### Calculated band gaps for a set of crystals that contain gallium

For 16 crystals that contain gallium, the band gaps were computed with PBE0 in PySCF. The table shows them. Structure relaxation was done earlier, with PBE. The mean atomic masses are taken from the formulas and were not calculated.

```
crystal,structure,mean atomic mass (u),band gap (eV)
YGaSb2,P3m1,100.5,1.22
GaSb,wurtzite,95.7,0.99
GaAlSb2,P3m1,85.1,1.26
GaInAs2,P-4m2,83.6,0.00
Al3GaSb3P,Amm2,68.4,1.49
Ga4As3P,I-42m,66.8,1.82
Al3GaSb2AsP,Pm,62.5,1.60
GaAlAs2,P-4m2,61.6,2.23
GaInN2,P3m1,53.1,1.83
Al3GaAs3P,Amm2,50.8,2.71
GaInCu2O4,P-3m1,47.0,2.01
YGaN2,P3m1,46.7,2.54
GaN,zinc blende,41.9,3.37
YAl2GaN4,Cmmm,33.6,3.73
GaAlN2,P-4m2,31.2,4.63
GaB3P4,P-43m,28.3,1.96
```

As a tendency, a larger band gap goes with a lower mean atomic mass. An exception is Al3GaAs3P: its band gap is larger than that of GaB3P4 (2.71 eV against 1.96 eV), yet its mean atomic mass is higher (50.8 u against 28.3 u). The same kind of exception occurs for YGaSb2 and GaInAs2. Although YGaSb2 has the larger band gap of the two (1.22 eV against 0.00 eV), its mean atomic mass is higher: 100.5 u against 83.6 u. Of the crystals in the table, GaAlN2 has the largest band gap, 4.63 eV, and GaInAs2 the smallest band gap, 0.00 eV. Split the table by whether the crystals contain nitrogen: the 5 that do average 3.22 eV in band gap, the others 1.57 eV.